# Point defects in crystals that contain copper compared by change in volume per atom and distance to the site's neighbours

This table covers 11 point defects in crystals that contain copper. Its columns hold the change in volume per atom and distance to the site's neighbours, which we obtain from SevenNet-l3i5 calculations in SevenNet.

```
crystal     crystal structure                      defect  change in volume (%)  mean distance to neighbours (Å)
Cr4FeCuS8               F-43m                     12.5% P                  -5.0                            2.409
Cu2As                  P4/nmm                     12.5% P                  -1.1                            2.557
NbCu2             cubic Laves  Fe-doped, cell of 24 atoms                  -0.2                            2.427
Cu2HgSiTe4              I-42m  Sb-doped, cell of 32 atoms                  -0.1                            2.616
Be2GaCuSe4              I-42m  Co-doped, cell of 32 atoms                   0.5                            2.416
Ti2CuS4                spinel                    6.25% As                   1.0                            2.451
TaCu3S4                 P-43m                    6.25% Cl                   1.2                            2.686
CuBSe2                  I-42d  Cd-doped, cell of 40 atoms                   2.2                            2.623
GaCuTe2                 I-42d                      25% Ag                   3.1                            2.766
ZnCuO2                   P3m1  Cl-doped, cell of 36 atoms                   3.5                            2.432
Cu2HgSnTe4              I-42m                      25% Pb                   7.7                            3.079
```

The distance to the site's neighbours and the change in volume per atom mostly go up together in this table. The tendency fails for Cu2As with 12.5% P against Co-doped Be2GaCuSe4: the distance to the site's neighbours of Cu2As with 12.5% P is larger (2.557 Å versus 2.416 Å), and still its change in volume per atom is smaller (-1.1 % versus 0.5 %). If we take the 3 crystals that contain tellurium, their change in volume per atom averages 3.6 %. The rest average 0.3 %.